### Crystals of space group P2/m: calculated bulk modulus and maximum zone-centre phonon frequency without LO shift

For each of 11 crystals of space group P2/m, the workflow calculated the bulk modulus and maximum zone-centre phonon frequency without LO shift with SevenNet-0, using SevenNet. The results are collected in the following table. It should be kept in mind that these results do not show whether the crystals can all be made, as some are purely theoretical.

```
crystal      bulk modulus (GPa)  max. phonon at Γ, no LO shift (cm⁻¹)
Mg2ZnCd3S6                 44.1                                 304.6
TaNb3Se8                   45.6                                 253.3
Al5CoCu3                   85.9                                 390.9
FeCo3                      98.3                                 301.1
CrMoSe2C2                 104.1                                 715.9
Mn3Al6NiCu2               108.9                                 345.9
ScAlCu2O4                 137.6                                 683.3
Co3Ni4Ag                  185.6                                 256.7
MnFeNiPt                  187.2                                 265.3
FeNiPtIr                  251.6                                 211.4
ZrW2MoN4                  354.9                                 653.4
```

Within this set of crystals, the bulk modulus does not depend on the maximum zone-centre phonon frequency without LO shift in any evident manner.